Calculated with SevenNet-0 in SevenNet: minimum optical phonon frequency, transverse speed of sound and elastic constant C33 for 10 crystals that contain bismuth.

| crystal | min. optical phonon at Γ (cm⁻¹) | transverse speed of sound (km/s) | C33 (GPa) |
|---|---|---|---|
| NaBiTeSe (R3m) | 56.24 | 1.460 | 40 |
| KNaBi2O6 (R3) | 90.55 | 1.947 | 54 |
| InNi2CuBi (P3m1) | 58.96 | 1.275 | 66 |
| ScRuBi2O6 (R3) | 66.34 | 2.080 | 97 |
| LaFe2BiO6 (R3) | 81.85 | 2.697 | 134 |
| YPtBi (P4_2/mmc) | 59.09 | 1.432 | 145 |
| Li2NbBiO6 (R-3) | 79.57 | 3.157 | 159 |
| Ti2RuBiO6 (R3) | 77.21 | 2.103 | 170 |
| Sc2FeBiO6 (R3) | 105.16 | 3.044 | 188 |
| NbSi2BiO8 (I-4m2) | 96.35 | 3.090 | 371 |

Transverse speed of sound is highest for Li2NbBiO6 (3.157 km/s) and lowest for InNi2CuBi (1.275 km/s). A higher minimum optical phonon frequency generally goes with a higher transverse speed of sound here, though not in every case. KNaBi2O6 and Li2NbBiO6 go against this: KNaBi2O6 has the higher minimum optical phonon frequency (90.55 cm⁻¹ against 79.57 cm⁻¹) but the lower transverse speed of sound (1.947 km/s against 3.157 km/s). Crystals that contain oxygen (7 of them) average 2.588 km/s in transverse speed of sound. The others average 1.389 km/s.